Calculations with LDA in Quantum ESPRESSO 7.5 give the densities of states near the Fermi level of the 7 crystals that contain phosphorus collected in the table. The geometries were not relaxed with the method used here but beforehand with rev-vdW-DF2. The mean atomic mass needs no calculation of this kind, since it follows from the formula alone.

| crystal | structure | DOS within 0.2 eV of the Fermi level (states/eV per atom) | mean atomic mass (u) |
|---|---|---|---|
| MoPI | P-6m2 | 0.8 | 84.6 |
| WMoP2Br2 | P-6m2 | 1.0 | 83.6 |
| NbWP2Br2 | P-6m2 | 0.7 | 83.1 |
| RuWP2Cl2 | P-6m2 | 0.5 | 69.6 |
| HgSiPN | P-6m2 | 0.9 | 68.4 |
| GaPSe3 | R-3 | 0.4 | 67.5 |
| AlBP2 | Pmma | 0.0 | 24.9 |

Looking down the column for density of states near the Fermi level, we find the highest value for WMoP2Br2 (1.0 states/eV per atom) and the lowest for AlBP2 (0.0 states/eV per atom). Crystals with a higher density of states near the Fermi level mostly have a higher mean atomic mass as well. The tendency has exceptions. One is HgSiPN, which has a higher density of states near the Fermi level than NbWP2Br2 (0.9 states/eV per atom against 0.7 states/eV per atom) but a mean atomic mass of 68.4 u, lower than the 83.1 u of NbWP2Br2.